The table lists the density and mean nearest-neighbour distance of 12 crystals that contain zirconium, calculated with SevenNet-0 in SevenNet. The mean atomic mass is not a result of the calculations but follows directly from the formula.

<table>
<tr><th>crystal</th><th>mean atomic mass (u)</th><th>density (g/cm³)</th><th>mean nearest-neighbour distance (Å)</th></tr>
<tr><td>MgZrAl2O6 (Imm2)</td><td>26.5</td><td>4.51</td><td>1.926</td></tr>
<tr><td>ZrSiO4 (P4/nbm)</td><td>30.6</td><td>5.06</td><td>1.768</td></tr>
<tr><td>ZrTi2NbO8 (P-1)</td><td>34.0</td><td>4.79</td><td>2.000</td></tr>
<tr><td>ZrNF (half-Heusler)</td><td>41.4</td><td>5.77</td><td>2.264</td></tr>
<tr><td>ZrTiN2 (Cm)</td><td>41.8</td><td>6.29</td><td>2.175</td></tr>
<tr><td>ZrHfTiGeO8 (I-4)</td><td>43.2</td><td>6.64</td><td>1.883</td></tr>
<tr><td>ZrHf2TiO8 (Pmm2)</td><td>52.0</td><td>7.79</td><td>2.039</td></tr>
<tr><td>Zr2NbCN2 (P-3m1)</td><td>52.6</td><td>7.18</td><td>2.285</td></tr>
<tr><td>Ba2CeZrO6 (P4/mmm)</td><td>60.2</td><td>6.01</td><td>2.331</td></tr>
<tr><td>ZrSnPb2O6 (Cm)</td><td>72.0</td><td>8.12</td><td>2.129</td></tr>
<tr><td>ZrCoAs (P4/nmm)</td><td>75.0</td><td>7.14</td><td>2.553</td></tr>
<tr><td>Zr9Pd11 (I4/m)</td><td>99.6</td><td>8.83</td><td>2.805</td></tr>
</table>

Crystals with a higher mean atomic mass tend to have a larger mean nearest-neighbour distance as well, though not without exception. ZrHf2TiO8 and ZrNF go against this tendency: ZrHf2TiO8 has the higher mean atomic mass of the two (52.0 u against 41.4 u), yet its mean nearest-neighbour distance, 2.039 Å, is smaller than that of ZrNF, 2.264 Å. ZrHfTiGeO8 and ZrTi2NbO8 form a second exception: ZrHfTiGeO8 has the higher mean atomic mass (43.2 u against 34.0 u), yet its mean nearest-neighbour distance is smaller (1.883 Å against 2.000 Å). The largest mean nearest-neighbour distance in the table belongs to Zr9Pd11, the smallest mean nearest-neighbour distance to ZrSiO4.